For 10 films with (100) faces, the surface energy, minimum direct gap, mean nearest-neighbour distance and ionisation energy listed here were calculated with PBEsol, using Quantum ESPRESSO.

| crystal | crystal structure | film | surface energy (J/m²) | minimum direct gap (eV) | mean nearest-neighbour distance (Å) | ionisation energy (eV) |
|---|---|---|---|---|---|---|
| CsSrBr3(100) | Pnma | 16.8 Å | 0.216 | 4.12 | 3.07 | 6.646 |
| GaInSb2(100) | Pmn2_1 | 4.4 Å | 0.378 | 1.29 | 2.65 | 5.060 |
| Zn3Se2S(100) | Cmc2_1 | 17.6 Å | 0.386 | 1.89 | 2.35 | 5.789 |
| Pb2TeSe(100) | C2/m | 14.5 Å | 0.390 | 0.50 | 2.98 | 4.120 |
| In5Sb2As3(100) | I-4m2 | 8.9 Å | 0.479 | 0.61 | 2.68 | 4.628 |
| NaLaCd4P4(100) | P2/m | 14.0 Å | 0.536 | 0.90 | 2.63 | 4.326 |
| LaCuSeO(100) | P4/nmm | 4.0 Å | 0.740 | 1.12 | 2.33 | 4.012 |
| TiO2(100) | rutile | 9.2 Å | 0.803 | 2.41 | 1.84 | 7.700 |
| Sc3InN4(100) | I4/mmm | 9.0 Å | 1.158 | 1.26 | 2.19 | 4.045 |
| MgSiN2(100) | Pna2_1 | 13.2 Å | 2.022 | 2.38 | 1.79 | 4.855 |

Across the table, the surface energy is highest for MgSiN2(100) (2.022 J/m²) and lowest for CsSrBr3(100) (0.216 J/m²). As a rule, the surface energy tends to be lower where the mean nearest-neighbour distance is larger. For Pb2TeSe(100), the mean nearest-neighbour distance of 2.98 Å exceeds the 2.65 Å of GaInSb2(100), yet its surface energy is higher, 0.390 J/m² against 0.378 J/m², contrary to the trend. Another counterexample involves In5Sb2As3(100) and Zn3Se2S(100). The mean nearest-neighbour distance of In5Sb2As3(100) is larger, at 2.68 Å against 2.35 Å for Zn3Se2S(100), whereas its surface energy, 0.479 J/m², is higher than that of Zn3Se2S(100), 0.386 J/m².